# Calculated distance to the site's neighbours and change in volume per atom of point defects in crystals that contain cadmium

The following table gathers calculated values of the distance to the site's neighbours and change in volume per atom for 10 point defects in crystals that contain cadmium. All of them come from PBEsol calculations carried out in VASP 6.6.1.

```
crystal,crystal structure,defect,mean distance to neighbours (Å),change in volume (%)
Zn3CdS4,P3m1,12.5% Bi,2.70,5.3
ZnCdSeS,P3m1,"Br-doped, cell of 36 atoms",2.77,2.3
CdHgTeSe,P3m1,11.1% Cl,2.95,1.4
Cd5Se4S,R3m,"In-doped, cell of 30 atoms",2.66,1.2
Cd3SeS2,I4/mmm,10% As,2.76,0.8
CdZnS2,P3m1,5.56% As,2.42,0.8
MgCdSn2O6,R3,25% In,2.18,0.5
MgCd4Se4S,Imm2,25% As,2.63,-0.6
MgCd4Te5,I-4m2,20% Sb,2.81,-0.8
Cd,hcp,2.78% Li,3.04,-1.3
```

Knowing the change in volume per atom of a crystal here tells us little about its distance to the site's neighbours, since the two do not appear to be related in any clear way. In this set, no crystal exceeds Cd with 2.78% Li in distance to the site's neighbours (3.04 Å), and none falls below MgCdSn2O6 with 25% In (2.18 Å).